### Point defects in crystals that contain sulfur, maximum gap near the Fermi level and maximum atomic spin moment

Listed below are the maximum gap near the Fermi level and maximum atomic spin moment of 7 point defects in crystals that contain sulfur, as calculated with optB86b-vdW in VASP. The structures used here come from an earlier relaxation with r2SCAN.

```
crystal    crystal structure                                      defect  max. gap near the Fermi level (eV)  max. spin moment of an atom (μB)
KLi2PS4                I-42m           S-on-P antisite, cell of 32 atoms                                1.05                               0.1
BeAg2SiS4                I-4                  Sb-doped, cell of 40 atoms                                1.11                               0.1
Cu2AgPS4              Pmn2_1                  Pb-doped, cell of 32 atoms                                0.42                               0.2
BeCd3S4                P-43m                  Bi-doped, cell of 32 atoms                                0.53                               0.3
MgS                     P3m1  Mg vacancy (site 6 of 8), cell of 63 atoms                                2.65                               0.3
KAuS                    Cmcm                  Bi-doped, cell of 24 atoms                                1.28                               0.4
ZnS                 wurtzite                  Ir-doped, cell of 36 atoms                                0.45                               1.6
```

There is no clear connection between the maximum gap near the Fermi level and the maximum atomic spin moment of these crystals. Looking at the maximum gap near the Fermi level column, the values range from 0.42 eV for Pb-doped Cu2AgPS4 up to 2.65 eV for the Mg vacancy in MgS.